The table lists the maximum gap near the Fermi level and substitution energy of 12 cadmium-doped crystals. All values were calculated with HSE06 in the unnamed code.

```
crystal    crystal structure                      defect  max. gap near the Fermi level (eV)  substitution energy (eV)
Ta2O5                   C2/c  Cd-doped, cell of 28 atoms                               2.162                    12.825
ZnCN2                  I-42d  Cd-doped, cell of 48 atoms                               4.666                     0.807
La2O3                  P-3m1  Cd-doped, cell of 45 atoms                               4.626                     8.672
Ga2S3                   P6_1  Cd-doped, cell of 30 atoms                               1.590                     1.301
Si2N2O                Cmc2_1  Cd-doped, cell of 40 atoms                               4.260                     9.614
ZnAg2SiO4                 Pc  Cd-doped, cell of 32 atoms                               2.083                     1.121
TiZnO3                   R-3  Cd-doped, cell of 40 atoms                               4.835                     0.953
CaF2                fluorite  Cd-doped, cell of 48 atoms                               8.352                     5.276
AlAgTe2                I-42d  Cd-doped, cell of 32 atoms                               1.975                     1.278
MgSe             zinc blende  Cd-doped, cell of 54 atoms                               3.475                     1.302
InCuTe2                I-42d  Cd-doped, cell of 32 atoms                               0.879                     0.695
ZnCu2SiS4             Pmn2_1  Cd-doped, cell of 32 atoms                               2.561                     0.387
```

In this table, the substitution energy says little about the maximum gap near the Fermi level. The largest maximum gap near the Fermi level belongs to Cd-doped CaF2 (8.352 eV). The smallest maximum gap near the Fermi level belongs to Cd-doped InCuTe2 (0.879 eV). Defect energies refer to neutral defects. Any atom added or removed comes from or goes to its pure element.